# Calculated transverse speed of sound, minimum optical phonon frequency and volume per atom for crystals that contain lead

The table lists the transverse speed of sound, minimum optical phonon frequency and volume per atom of 9 crystals that contain lead, all calculated with MACE-MPA-0 in MACE 0.3.16.

| crystal | transverse speed of sound (km/s) | min. optical phonon at Γ (cm⁻¹) | volume per atom (Å³) |
|---|---|---|---|
| BaPbSO6 (F-43m) | 1.7 | 34.57 | 16.8 |
| BaPbSO2 (P4/mmm) | 2.0 | -179.10 | 20.5 |
| Nb6GaPb (Pm-3) | 2.6 | 57.20 | 18.4 |
| Y2SnPbO6 (R-3) | 2.7 | 64.50 | 16.0 |
| Ba2HfPbO6 (P4/mmm) | 3.0 | 68.49 | 15.6 |
| MgAl4PbO8 (F-43m) | 3.1 | 138.53 | 11.0 |
| Ca3PbO4 (C2/m) | 3.3 | 59.43 | 15.3 |
| SrSc4PbO8 (Amm2) | 3.5 | 40.73 | 13.1 |
| CaGe2PbO6 (Fm-3m) | 3.8 | -160.12 | 11.5 |

BaPbSO2 has the largest volume per atom in the table, 20.5 Å³, while MgAl4PbO8 has the smallest, 11.0 Å³. Transverse speed of sound and volume per atom roughly move against each other: where the transverse speed of sound is higher, the volume per atom is mostly smaller. Compare SrSc4PbO8 and MgAl4PbO8. The transverse speed of sound of SrSc4PbO8 is higher (3.5 km/s against 3.1 km/s), but its volume per atom is larger (13.1 Å³ against 11.0 Å³). Averaged over the 3 crystals that contain barium, the volume per atom is 17.6 Å³, against 14.2 Å³ for the rest. Negative values in the phonon column are how imaginary frequencies are listed. Any such value means the structure is unstable in this form.